Comparison of crystals that contain tellurium by volume per atom and Young's modulus

The 14 crystals that contain tellurium in the table were treated with SevenNet-l3i5 in SevenNet 0.13.0, and their volume per atom and Young's modulus are given as calculated. The column of mean atomic mass is fixed by the composition and does not depend on the calculations.

| crystal | structure | volume per atom (Å³) | Young's modulus (GPa) | mean atomic mass (u) |
|---|---|---|---|---|
| Hg5Te4Se | I-4m2 | 35.7 | 32 | 159.23 |
| MgZnHg2Te4 | I-4 | 34.4 | 37 | 125.16 |
| Mg2HgTe2Se | P3m1 | 32.8 | 36 | 97.23 |
| Mg6TeSe2S3 | P4/mmm | 20.4 | 91 | 43.96 |
| Zn5TeSe3S | Imm2 | 24.1 | 55 | 72.35 |
| Cd4Te2SeS | P4/mmm | 25.7 | 62 | 101.98 |
| Pb3TeSeS | P3m1 | 30.7 | 55 | 143.37 |
| MgZnHg3Te5 | Cm | 34.9 | 35 | 132.95 |
| Ag3Bi2SbTe6 | P-3m1 | 29.6 | 46 | 135.74 |
| ZnHg5Te3Se3 | Cm | 32.6 | 31 | 140.67 |
| Hg4Te2SeS | P4/mmm | 26.4 | 38 | 146.07 |
| Te3Se | Im-3m | 29.8 | 25 | 115.44 |
| Be4HgTe5 | I-4m2 | 25.3 | 53 | 87.46 |
| ScCuTe2 | P3m1 | 26.3 | 47 | 90.93 |

Crystals with a higher Young's modulus tend to have a smaller volume per atom. The trend does not hold for MgZnHg2Te4 relative to Te3Se. The Young's modulus is higher for MgZnHg2Te4 (37 GPa) than for Te3Se (25 GPa), while the volume per atom is larger for MgZnHg2Te4 (34.4 Å³) than for Te3Se (29.8 Å³). Splitting the table into the 5 crystals that contain sulfur and the rest gives a mean Young's modulus of 60 GPa for the first group and 38 GPa for the second. The Young's modulus ranges from 25 GPa for Te3Se to 91 GPa for Mg6TeSe2S3.